Listed here are 6 crystals of space group P4mm that contain oxygen together with their minimum optical phonon frequency and elastic constant C33. The values come from rev-vdW-DF2 calculations run in VASP.

| crystal | min. optical phonon at Γ (cm⁻¹) | C33 (GPa) |
|---|---|---|
| GeSnO2 | 70.31 | 40 |
| MgPbO2 | 179.82 | 13 |
| SnPbO2 | 97.71 | 29 |
| ZnSnO2 | 145.82 | 17 |
| GePbO2 | 47.38 | 41 |
| PbTiO3 | 89.19 | 52 |

As a rule, the minimum optical phonon frequency is lower where the elastic constant C33 is higher, though the trend is not strict. One exception is PbTiO3. Its elastic constant C33 of 52 GPa is higher than the 40 GPa of GeSnO2, but its minimum optical phonon frequency, 89.19 cm⁻¹, is higher than that of GeSnO2, 70.31 cm⁻¹.